Table: formation energy and c-axis Drude plasma energy for crystals that contain ruthenium

For this entry we calculated the formation energy and c-axis Drude plasma energy of 9 crystals that contain ruthenium, using PBE as implemented in VASP.

| crystal | structure | formation energy (eV/atom) | c-axis Drude plasma energy (eV) |
|---|---|---|---|
| NiRhRu | P3m1 | 0.0921 | 6.111 |
| NiCu2Ru | R3m | 0.1234 | 4.812 |
| TaNi2Ru | P4/mmm | -0.3193 | 4.780 |
| Al3NiRu2 | P-3m1 | -0.7114 | 4.447 |
| TiAl2Ru3 | P-3m1 | -0.7267 | 4.099 |
| ScAl2Ru3 | P-3m1 | -0.5899 | 3.829 |
| TiPtRuW | P4mm | -0.2996 | 3.030 |
| BaRu2 | P6/mmm | 0.4061 | 2.782 |
| TiTaAlRu | P4mm | -0.3206 | 2.638 |

Do not look for a trend between the c-axis Drude plasma energy and the formation energy here, because the table does not show one. Of all the entries, BaRu2 has the highest formation energy, at 0.4061 eV/atom, and TiAl2Ru3 has the lowest, at -0.7267 eV/atom. The 4 crystals that contain aluminium have a mean formation energy of -0.5872 eV/atom. The others average 0.0005 eV/atom.